**Computed values of longitudinal speed of sound, Debye temperature, mean nearest-neighbour distance and formation energy for crystals that contain oxygen**

The longitudinal speed of sound, Debye temperature, mean nearest-neighbour distance and formation energy of 10 crystals that contain oxygen were calculated with PBEsol by means of the unnamed code. The values are reported in the table below.

| crystal | longitudinal speed of sound (km/s) | elastic Debye temperature (K) | mean nearest-neighbour distance (Å) | formation energy (eV/atom) |
|---|---|---|---|---|
| BiSbAs2O8 (Pm) | 3.64 | 289.06 | 1.766 | −1.32 |
| GaIn2Cu3O6 (C2/m) | 5.65 | 379.89 | 1.900 | −1.22 |
| LuInSi2O7 (C2) | 6.50 | 483.40 | 1.731 | −2.79 |
| W3SnO8 (Immm) | 6.11 | 458.46 | 1.994 | −1.80 |
| Lu2Zr2O7 (Fd-3m) | 6.24 | 492.07 | 2.116 | −3.47 |
| TiSnPb2O6 (Fm-3m) | 5.20 | 330.60 | 2.134 | −1.90 |
| Hf2GeSnO8 (Immm) | 6.56 | 517.66 | 1.974 | −2.59 |
| Cd4SO3 (Pm-3m) | 4.92 | 337.70 | 2.446 | −0.80 |
| Y3InO6 (Pc) | 6.40 | 460.69 | 2.194 | −3.08 |
| SnSiO4 (Pnc2) | 7.44 | 594.77 | 1.790 | −2.13 |

The values of the longitudinal speed of sound extend from 3.64 km/s, obtained for BiSbAs2O8, up to 7.44 km/s, obtained for SnSiO4. In general, a higher Debye temperature is accompanied by a higher longitudinal speed of sound, although the relation is not strict. Comparison of Lu2Zr2O7 with LuInSi2O7 shows a departure from this pattern. The Debye temperature of Lu2Zr2O7 is higher (492.07 K compared with 483.40 K), whereas its longitudinal speed of sound is lower (6.24 km/s compared with 6.50 km/s).